# Table of crystals that contain titanium with computed density and volume per atom

For 8 crystals that contain titanium, we calculated density and volume per atom with PBE as implemented in VASP, and the results are collected below. The formula alone gives the mean atomic mass, so that column does not depend on the calculations.

<table>
<tr><th>crystal</th><th>structure</th><th>density (g/cm³)</th><th>volume per atom (Å³)</th><th>mean atomic mass (u)</th></tr>
<tr><td>TiW2N3</td><td>P-62m</td><td>12.6</td><td>10.08</td><td>76.26</td></tr>
<tr><td>TiMoSe4</td><td>P-43m</td><td>4.6</td><td>27.64</td><td>76.62</td></tr>
<tr><td>MgTi2N3</td><td>P-3m1</td><td>4.6</td><td>9.77</td><td>27.01</td></tr>
<tr><td>TiHg2</td><td>cubic Laves</td><td>11.7</td><td>21.33</td><td>149.68</td></tr>
<tr><td>Ti2MoGe6</td><td>Fmmm</td><td>7.2</td><td>15.99</td><td>69.72</td></tr>
<tr><td>TiH3Br</td><td>P4mm</td><td>3.6</td><td>12.04</td><td>26.16</td></tr>
<tr><td>TiBr</td><td>CsCl type</td><td>6.0</td><td>17.60</td><td>63.89</td></tr>
<tr><td>ZrTi2B3</td><td>P4/mmm</td><td>4.3</td><td>14.09</td><td>36.56</td></tr>
</table>

There is a clear tendency in the table for a higher mean atomic mass to come with a higher density. The tendency does not hold for TiMoSe4 compared with Ti2MoGe6. Although the mean atomic mass of TiMoSe4 is higher, at 76.62 u against 69.72 u, its density of 4.6 g/cm³ is lower than the 7.2 g/cm³ of Ti2MoGe6. The volume per atom is 27.64 Å³ for TiMoSe4 and 15.99 Å³ for Ti2MoGe6. This extra room is what makes TiMoSe4 the less dense crystal, despite its heavier atoms. With mean atomic masses of 76.26 u and 76.62 u, TiW2N3 and TiMoSe4 are almost alike in this respect, yet their densities differ clearly (12.6 g/cm³ and 4.6 g/cm³).